Computed values of Fermi velocity and density of states near the Fermi level in crystals of two elements

FLEUR was used with LDA (VWN) to calculate Fermi velocity and density of states near the Fermi level. The calculations cover 17 crystals of two elements. The table below gives the results. The calculations start from structures that had already been relaxed with PBEsol. Unlike the other values, the mean atomic mass requires no calculation. The formula determines it.

```
crystal     structure  mean atomic mass (u)  mean Fermi velocity (×10⁵ m/s)  DOS within 0.2 eV of the Fermi level (states/eV per atom)
Si3C              R3m                  24.1                             8.2                                                      0.231
CaSi2       CdI2 type                  32.1                             6.4                                                      0.198
TiCo          WC type                  53.4                             2.2                                                      1.348
ScSe        rock salt                  62.0                             6.7                                                      0.592
MoP         NiAs type                  63.5                             5.9                                                      0.427
AlRu        NiAs type                  64.0                             5.7                                                      0.557
ScRu        CsCl type                  73.0                             5.4                                                      0.890
TiRu        CsCl type                  74.5                             6.7                                                      0.276
Zr3Al      Cu3Au type                  75.2                             3.4                                                      0.724
NiRu            P-3m1                  79.9                             2.8                                                      1.432
LaS         rock salt                  85.5                             7.1                                                      0.558
MgPd3          I4/mmm                  85.9                             2.8                                                      0.687
NbAg        CsCl type                 100.4                             3.7                                                      0.885
Ga2Au    antifluorite                 112.1                            11.2                                                      0.312
SbTe         P6_3/mmc                 124.7                             5.1                                                      0.730
SbTe        rock salt                 124.7                            13.4                                                      0.664
GePb            I-4m2                 139.9                            11.7                                                      0.506
```

For SbTe (rock salt), the Fermi velocity is 13.4 ×10⁵ m/s. No other crystal in the table reaches this value. At the other end, TiCo has the lowest Fermi velocity, 2.2 ×10⁵ m/s. Crystals with a higher Fermi velocity mostly have a lower density of states near the Fermi level. Compare SbTe (rock salt) with CaSi2. The Fermi velocity is 13.4 ×10⁵ m/s for SbTe (rock salt) and 6.4 ×10⁵ m/s for CaSi2, so it is higher for SbTe (rock salt). The density of states near the Fermi level is 0.664 states/eV per atom for SbTe (rock salt) and 0.198 states/eV per atom for CaSi2, which is higher for SbTe (rock salt).